Using the unnamed code at the r2SCAN+D3(BJ)-ATM level, the electronic permittivity, static permittivity and band gap were obtained for 15 crystals of three elements. They are listed below. The mean atomic mass needs no calculation beyond the formula itself.

| crystal | electronic relative permittivity | static relative permittivity | mean atomic mass (u) | band gap (eV) |
|---|---|---|---|---|
| Cs2SiF6 (Fm-3m) | 2.0 | 4.7 | 45.3 | 8.2 |
| SiGeO4 (P1) | 2.2 | 3.8 | 27.5 | 5.2 |
| CaTiO3 (R-3) | 4.4 | 17.7 | 27.2 | 4.2 |
| KBrO3 (R3m) | 2.8 | 6.2 | 33.4 | 4.1 |
| Sr2SnO4 (Cmce) | 3.6 | 17.3 | 51.1 | 3.7 |
| YCuO2 (P6_3/mmc) | 4.7 | 10.2 | 46.1 | 3.0 |
| CdGeO3 (R-3) | 4.2 | 12.3 | 46.6 | 2.4 |
| SrCa2As2 (P-3m1) | 6.4 | 12.8 | 63.5 | 1.9 |
| GaAl3As4 (Amm2) | 8.9 | 10.9 | 56.3 | 1.6 |
| GeSnS4 (I4_1/a) | 5.6 | 9.1 | 53.3 | 1.4 |
| Ge3SnS8 (I-42m) | 5.6 | 8.8 | 49.4 | 1.4 |
| GeSn3S8 (I-42m) | 5.7 | 9.6 | 57.1 | 1.4 |
| TiZnN2 (P3m1) | 10.7 | 165.6 | 35.3 | 1.3 |
| Zr3Ge3N8 (Imm2) | 8.2 | 31.4 | 43.1 | 1.2 |
| WMoS4 (P-6m2) | 11.1 | 11.2 | 68.0 | 1.0 |

The electronic permittivity tends to fall as the band gap rises. Compare SrCa2As2 with GeSnS4: the band gap is 1.9 eV and 1.4 eV respectively, so SrCa2As2 has the larger band gap, yet its electronic permittivity is higher (6.4 against 5.6). The highest electronic permittivity belongs to WMoS4 (11.1) and the lowest to Cs2SiF6 (2.0). The 6 crystals that contain oxygen have a mean electronic permittivity of 3.7. The others average 7.1.